For 10 crystals of space group Pm-3m we calculated the densities with PBE in VASP, and the results are in the table below. The mean atomic mass is not a calculated result. It follows directly from the formula.

| crystal | density (g/cm³) | mean atomic mass (u) |
|---|---|---|
| ScBF6 | 1.82 | 21 |
| BeB12 | 1.94 | 11 |
| Al3P5 | 3.05 | 29 |
| NbC4 | 3.23 | 28 |
| MgSe | 3.47 | 52 |
| Ba4Er | 3.77 | 143 |
| HfSi3Br4 | 4.91 | 73 |
| Ge3AsN | 5.77 | 61 |
| Cd3AgS4 | 5.87 | 72 |
| NaOs3F | 12.85 | 123 |

NaOs3F comes out with the highest density, at 12.85 g/cm³, while ScBF6 has the lowest density, at 1.82 g/cm³. On the whole, the density and the mean atomic mass go up together: a higher density tends to come with a higher mean atomic mass.

Cd3AgS4 and Ba4Er go the other way. Although the density of Cd3AgS4 (5.87 g/cm³) is higher than that of Ba4Er (3.77 g/cm³), the mean atomic mass of Cd3AgS4 (72 u) is lower than that of Ba4Er (143 u). With a volume per atom of 63.21 Å³ against 20.29 Å³ for Cd3AgS4, the atoms of Ba4Er are spread out enough to make it the less dense of the two, despite their higher mass.